Below are 13 crystals of three elements. Their band gaps come from calculations with PBE0, run in VASP. The crystal structures were relaxed beforehand with PBEsol, a different method from the one used for these values. One column needs no calculation at all. The mean atomic mass comes straight from the chemical formula.

```
crystal          structure  mean atomic mass (u)  band gap (eV)
Na6AsN               P-6m2                  28.4            0.4
ScGaN2               P-6m2                  35.7            2.3
BaSrF4              P4/mmm                  50.2            9.4
NaLiS3              Cmc2_1                  25.2            2.8
ScGaO3            P6_3/mmc                  32.5            5.5
Sn4Se7S                 P1                  88.3            2.7
AlInP2               F-43m                  50.9            2.7
Si3GeO8               Pmm2                  23.7            6.7
NaMnF4                Cmmm                  25.7            3.8
ZnGa2S4                 P1                  47.6            3.6
Al4As3P               Pmm2                  45.5            2.7
Ba4Nb2O9            P6_3/m                  58.6            5.9
PbTiO3    cubic perovskite                  60.6            3.4
```

Put the band gap column next to the mean atomic mass column and no pattern appears. In this set there is no clear link between them. For the band gap, the two ends of the range are BaSrF4 and Na6AsN. BaSrF4 sits at the top with 9.4 eV, and Na6AsN sits at the bottom with 0.4 eV.